## Calculated density, formation energy and mean nearest-neighbour distance of crystals that contain tantalum

The table gives density, formation energy and mean nearest-neighbour distance for 11 crystals that contain tantalum, calculated with PBEsol in the unnamed code. The column of mean atomic mass needs no calculation, only the formula.

\begin{tabular}{lrrrrr}
\hline
crystal & structure & density (g/cm³) & formation energy (eV/atom) & mean nearest-neighbour distance (Å) & mean atomic mass (u) \\
\hline
TaAlO4 & P2/c & 7.49 & -2.9915 & 1.9007 & 45 \\
TaNbO5 & C2/m & 6.10 & -2.7817 & 1.9256 & 51 \\
SrTaZnO4 & I4mm & 6.83 & -2.3334 & 1.9967 & 57 \\
ZrTa2NbSi8 & Amm2 & 7.07 & -0.4884 & 2.5183 & 64 \\
Ta3Nb4VN8 & Cm & 10.76 & -1.3162 & 2.1749 & 67 \\
TaNbN2 & P4/mmm & 11.95 & -1.1095 & 2.1854 & 75 \\
Zr3Ta3Al2C4 & P3m1 & 8.90 & -0.7319 & 2.3412 & 77 \\
Ta5Nb3C8 & R-3m & 12.11 & -0.6690 & 2.2158 & 80 \\
Ta2NbC3 & Amm2 & 11.99 & -0.2401 & 2.2507 & 82 \\
TiTa5C6 & P-3m1 & 13.15 & -0.7433 & 2.2056 & 85 \\
TaWSi2Ge2 & Cm & 10.73 & -0.3023 & 2.6605 & 94 \\
\hline
\end{tabular}

Of the crystals listed, TaWSi2Ge2 has the largest mean nearest-neighbour distance (2.6605 Å). The smallest belongs to TaAlO4 (1.9007 Å). Crystals with a higher formation energy mostly have a larger mean nearest-neighbour distance as well. Ta2NbC3 and ZrTa2NbSi8 are an exception. The formation energy of Ta2NbC3, -0.2401 eV/atom, exceeds that of ZrTa2NbSi8, -0.4884 eV/atom, yet the mean nearest-neighbour distance of Ta2NbC3 is smaller: 2.2507 Å against 2.5183 Å.